Volume per atom and density of crystals of space group Fmm2

For 11 crystals of space group Fmm2 we calculated the volume per atom and density with revTPSS, using VASP, and the results are collected in the following table. The column with the mean atomic mass needs no calculation, since the formula fixes it.

| crystal | volume per atom (Å³) | mean atomic mass (u) | density (g/cm³) |
|---|---|---|---|
| TiTaAl9Ni | 15.182 | 44 | 4.83 |
| TiTaNbAl9 | 15.631 | 47 | 5.00 |
| TiTaAl9Mo | 15.272 | 47 | 5.14 |
| HfTiTaAl9 | 16.019 | 54 | 5.62 |
| TiTaAl9W | 15.224 | 55 | 5.96 |
| TaNb7C8 | 11.483 | 58 | 8.38 |
| TaNb7N8 | 10.827 | 59 | 9.04 |
| TaNb7P8 | 15.697 | 67 | 7.13 |
| Cs2Ga2Br3Cl3 | 31.711 | 75 | 3.93 |
| Cs2In2Br3Cl3 | 36.298 | 84 | 3.85 |
| Cs2Tl2Br3Cl3 | 38.137 | 102 | 4.44 |

Crystals with a higher density mostly have a smaller volume per atom. TaNb7P8 and TiTaAl9Ni go against this. Although TaNb7P8 has the higher density of the two, 7.13 g/cm³ against 4.83 g/cm³, its volume per atom is larger, 15.697 Å³ against 15.182 Å³. Although TaNb7P8 has the larger volume per atom, it is the denser of the two because its atoms are heavier on average, at 67 u against 44 u for TiTaAl9Ni. Density is the mean atomic mass divided by the volume per atom, so the heavier atoms more than make up for the extra room. Taking only the 3 crystals that contain chlorine, we get a mean volume per atom of 35.382 Å³. The other crystals give 14.417 Å³.